# Crystals that contain yttrium: calculated electronic permittivity and band gap

For 6 crystals that contain yttrium, the table gives the electronic permittivity and band gap as we calculate them with LDA, using Quantum ESPRESSO 7.5. Before these calculations, PBE relaxes all crystal structures.

<table>
<tr><th>crystal</th><th>electronic relative permittivity</th><th>band gap (eV)</th></tr>
<tr><td>YScGaN3 (P3m1)</td><td>9.91</td><td>0.76</td></tr>
<tr><td>YScAlN3 (P3m1)</td><td>9.66</td><td>0.28</td></tr>
<tr><td>YScInN3 (P3m1)</td><td>9.57</td><td>1.10</td></tr>
<tr><td>YAuO2 (P6_3/mmc)</td><td>5.54</td><td>2.67</td></tr>
<tr><td>LaYO3 (P3m1)</td><td>4.65</td><td>3.92</td></tr>
<tr><td>Y2O3 (P-3m1)</td><td>4.46</td><td>4.04</td></tr>
</table>

Sorting the rows by band gap shows that the electronic permittivity mostly drops along the way, so a larger band gap tends to mean a lower electronic permittivity. YScGaN3 and YScAlN3 go against this tendency. The band gap of YScGaN3 is larger (0.76 eV against 0.28 eV), yet its electronic permittivity is higher (9.91 against 9.66). Y2O3 has the largest band gap in the table, 4.04 eV, and YScAlN3 has the smallest band gap, 0.28 eV.

Band gaps calculated with LDA usually come out smaller than measured band gaps.